Data brief: band gap, mean nearest-neighbour distance and density of crystals that contain selenium

Below are band gap, mean nearest-neighbour distance and density of 20 crystals that contain selenium. None of the values is measured. They were computed in the unnamed code with r2SCAN. Unlike the other columns, the mean atomic mass is taken from the formula. These calculations do not show whether all of these crystals can be made. Some exist only on paper.

```
crystal             mean atomic mass (u)  band gap (eV)  mean nearest-neighbour distance (Å)  density (g/cm³)
Ga2TeSe2 (I4_1md)                   85.0          2.115                                 2.45              4.8
Mg2AlCuSe4 (I-42m)                  56.9          1.937                                 2.45              4.0
ZnSe (zinc blende)                  72.2          1.868                                 2.45              5.3
Al2HgSe2 (R-3m)                     82.5          1.722                                 2.71              4.9
BaZnSeO (Pm)                        74.4          1.340                                 2.25              5.5
ZrCdSeC (P3m1)                      73.7          1.085                                 2.22              5.3
PbSe (zinc blende)                 143.1          0.792                                 2.96              5.9
Zr3HfSe8 (P-4m2)                    90.3          0.725                                 2.67              6.2
BaZrSe3 (Pnma)                      93.1          0.656                                 2.79              5.5
GeSnSeS (R3m)                       75.6          0.385                                 2.67              5.1
CdHgSeS (P3m1)                     106.0          0.251                                 2.59              6.4
HfSiSe (P4/nmm)                     95.2          0.000                                 2.68              8.7
TaSeO (Cmmm)                        92.0          0.000                                 2.23              9.3
Li2In4Bi2Se3S (C2)                  96.7          0.000                                 2.60              5.5
In5AuSe8 (F-43m)                   100.2          0.000                                 2.64              6.3
Cd2TeSe (R-3m)                     107.8          0.000                                 2.91              7.0
Sn8Te4SeS3 (R-3m)                  102.2          0.000                                 3.00              6.0
Cd2Hg2Te3Se (Pmmm)                 136.0          0.000                                 2.96              8.4
CdHg4Te4Se (R-3m)                  150.4          0.000                                 2.99              9.1
GaInSe3 (R32)                       84.3          0.000                                 2.62              5.9
```

Mean band gap: 0.000 eV for the 3 crystals that contain indium, 0.757 eV for all others. The density and the band gap tend to move in opposite directions. Crystals with a higher density mostly have a smaller band gap. Not every pair fits. For Zr3HfSe8, the density is 6.2 g/cm³, higher than the 5.5 g/cm³ of Li2In4Bi2Se3S. Its band gap of 0.725 eV is larger than the 0.000 eV of Li2In4Bi2Se3S.